Below you will find minimum direct gap, mean nearest-neighbour distance and energy above the bulk of 8 single layers that contain sulfur. The numbers come from LDA calculations run in VASP.

| crystal | minimum direct gap (eV) | mean nearest-neighbour distance (Å) | energy above the bulk (J/m²) |
|---|---|---|---|
| GaS | 2.92 | 2.31 | 0.1 |
| PtS2 | 1.90 | 2.37 | 0.3 |
| WSeS | 1.89 | 2.43 | 0.2 |
| WMoSeS3 | 1.85 | 2.40 | 0.2 |
| PtSnS4 | 1.71 | 2.40 | 0.2 |
| PtSeS | 1.60 | 2.42 | 0.4 |
| Bi2Te2S | 1.15 | 2.98 | 0.3 |
| SnBiSbS4 | 0.79 | 2.74 | 0.2 |

GaS comes out on top for minimum direct gap with 2.92 eV, while SnBiSbS4 sits at the bottom with 0.79 eV. In most cases a larger minimum direct gap goes along with a smaller mean nearest-neighbour distance. Compare WSeS with PtSnS4: WSeS has the larger minimum direct gap, 1.89 eV against 1.71 eV, and still its mean nearest-neighbour distance is larger, 2.43 Å against 2.40 Å.